The density of states near the Fermi level and work function of films that contain silicon

The 12 films that contain silicon in the table below were calculated with r2SCAN+rVV10 in VASP, and for each we give the density of states near the Fermi level and work function. The crystal structures had been relaxed with PBEsol before these calculations.

| crystal | crystal structure | film | DOS within 0.2 eV of the Fermi level (states/eV per atom) | work function (eV) |
|---|---|---|---|---|
| Ba3Al2Si2(100) | Immm | 4.3 Å | 1.0 | 2.5 |
| WMoSi2(10-10) | P-3m1 | 5.4 Å | 0.8 | 4.7 |
| ReSi(001) | P2_13 | 7.1 Å | 0.7 | 4.7 |
| TaSi2(0001) | P6_422 | 8.7 Å | 0.7 | 4.2 |
| Ni2SiGe(010) | Pmc2_1 | 5.6 Å | 0.6 | 4.5 |
| ZrIr2MoSi2(010) | Pmc2_1 | 14.5 Å | 0.6 | 3.9 |
| VW2Si6(010) | Immm | 11.7 Å | 0.6 | 4.6 |
| CaSi2(11-20) | R-3m | 3.9 Å | 0.4 | 3.7 |
| SiC(10-10) | NiAs type | 7.4 Å | 0.4 | 6.3 |
| WMoSi4(010) | Cmmm | 11.7 Å | 0.3 | 4.6 |
| Pt2SiGe(100) | Pmma | 7.3 Å | 0.2 | 5.1 |
| PdSi(001) | Pmmn | 15.0 Å | 0.2 | 4.2 |

Comparing the work function with the density of states near the Fermi level, no clear trend emerges across these crystals. The work function ranges from 2.5 eV for Ba3Al2Si2(100) to 6.3 eV for SiC(10-10).